### Young's modulus, elastic constant C44 and lattice parameter a for crystals of space group I4/m that contain nitrogen

Using the unnamed code with PBEsol, we calculated the Young's modulus, elastic constant C44 and lattice parameter a of 7 crystals of space group I4/m that contain nitrogen, and the results are collected in the table.

| crystal | Young's modulus (GPa) | C44 (GPa) | a (Å) |
|---|---|---|---|
| Nb5CN4 | 393 | 107.86 | 6.9767 |
| Sc4AlN5 | 389 | 176.09 | 6.9384 |
| Y4HfN5 | 343 | 134.22 | 7.5435 |
| ZrTi4N5 | 447 | 152.18 | 6.7721 |
| Sc4GaN5 | 349 | 161.22 | 6.9924 |
| Sc4InN5 | 346 | 154.92 | 7.1304 |
| HfTi4N4 | 367 | 127.56 | 6.7881 |

As a rule, though not always, the entries with a higher Young's modulus show a smaller lattice parameter a. Consider Nb5CN4 and HfTi4N4. Although the Young's modulus of Nb5CN4 is higher (393 GPa against 367 GPa), its lattice parameter a is larger: 6.9767 Å against 6.7881 Å.